For this exercise, the density, product of resistivity and mean free path, basal-plane Drude plasma energy and maximum zone-centre phonon frequency without LO shift of 12 crystals of space group P-3m1 were calculated with r2SCAN, using the unnamed plane-wave code, and collected in the table below.

```
crystal   density (g/cm³)  resistivity × mean free path (×10⁻¹⁶ Ω m²)  basal-plane Drude plasma energy (eV)  max. phonon at Γ, no LO shift (cm⁻¹)
TaNb2C3               9.9                                        8.15                                  7.19                                656.04
Pt2Si3                9.9                                        8.82                                  7.65                                320.36
NiPdSn2               9.0                                        9.37                                  7.81                                238.69
CuAgSb2               8.0                                       10.97                                  6.82                                171.30
AgAuSn2               9.7                                       11.18                                  7.61                                162.31
NiAgSn2               8.5                                       11.19                                  7.14                                205.97
Zr2TaC2N              9.2                                       11.94                                  6.13                                635.73
Hf2TaC2N             13.6                                       13.33                                  6.20                                639.48
NbAl2Ru3              8.8                                       15.50                                  3.94                                328.66
Cu3Pt2               12.9                                       15.99                                  2.96                                252.69
LaAl2Ge2              5.0                                       18.53                                  5.20                                293.05
TaNbC                11.3                                       23.56                                  3.41                                630.50
```

When the crystals were compared by product of resistivity and mean free path and by basal-plane Drude plasma energy, a larger product of resistivity and mean free path was mostly matched by a lower basal-plane Drude plasma energy. For NiPdSn2 compared with TaNb2C3, the tendency was reversed. The product of resistivity and mean free path was 9.37 ×10⁻¹⁶ Ω m² against 8.15 ×10⁻¹⁶ Ω m², while the basal-plane Drude plasma energy was 7.81 eV against 7.19 eV, so NiPdSn2 had the larger product of resistivity and mean free path and still the higher basal-plane Drude plasma energy. In this set, the product of resistivity and mean free path ranged from 8.15 ×10⁻¹⁶ Ω m² for TaNb2C3 to 23.56 ×10⁻¹⁶ Ω m² for TaNbC.